# Calculated Debye temperature and lattice parameter c for crystals of the WC type

The data set contains 6 crystals of the WC type. For each, the Debye temperature and lattice parameter c were calculated with LDA, using SIESTA 5.4.2.

| crystal | elastic Debye temperature (K) | c (Å) |
|---|---|---|
| SnS | 213 | 3.75 |
| ZrS | 521 | 3.41 |
| HfS | 413 | 3.38 |
| TaN | 629 | 2.85 |
| NbN | 795 | 2.85 |
| MoN | 710 | 2.82 |

Crystals with a larger lattice parameter c tend to have a lower Debye temperature, although the relation is not strict. The tendency does not hold for ZrS and HfS. Although the lattice parameter c of ZrS is larger (3.41 Å compared with 3.38 Å), its Debye temperature, 521 K, is higher than that of HfS, 413 K. The 3 crystals that contain sulfur have a mean Debye temperature of 382 K, compared with 711 K for the others. The Debye temperature ranges from 213 K for SnS to 795 K for NbN.